## Work function, net spin moment per atom and surface energy of films with (110) faces

For 10 films with (110) faces, the work function, net spin moment per atom and surface energy given here were computed at the PBE level using VASP.

```
crystal        crystal structure    film  work function (eV)  net moment per atom (μB)  surface energy (J/m²)
BeCo(110)              CsCl type  11.0 Å                 4.9                     0.251                    2.7
CoRh(110)                 P4/mmm   7.5 Å                 4.9                     1.011                    2.3
Co2Pd(110)                I4/mmm   7.5 Å                 4.8                     1.317                    1.9
FeCo(110)              CsCl type   4.0 Å                 4.7                     2.253                    2.2
FeNi2(110)                I4/mmm   7.1 Å                 4.6                     1.377                    2.3
VAlCoCu(110)                P4mm   7.8 Å                 4.6                     0.013                    1.8
MnAlCoCu(110)               P4mm   6.3 Å                 4.6                     1.150                    1.6
CoRu2Sn(110)             Heusler   4.4 Å                 4.5                     0.724                    1.4
MnCrTe2(110)              P4/mmm   5.7 Å                 4.2                     2.184                    0.2
HoS(110)               rock salt   3.9 Å                 2.4                     1.639                    0.9
```

Crystals with a larger work function tend to have a higher surface energy as well, although the trend is not without exceptions. Co2Pd(110) and FeNi2(110) run counter to this tendency. Co2Pd(110) has the larger work function of the two, 4.8 eV against 4.6 eV, but a lower surface energy, 1.9 J/m² against 2.3 J/m².

A mean surface energy of 2.0 J/m² is found for the 7 crystals that contain cobalt, against 1.1 J/m² for all other entries. Of all entries, BeCo(110) shows the highest surface energy (2.7 J/m²). At the other end stands MnCrTe2(110), with 0.2 J/m².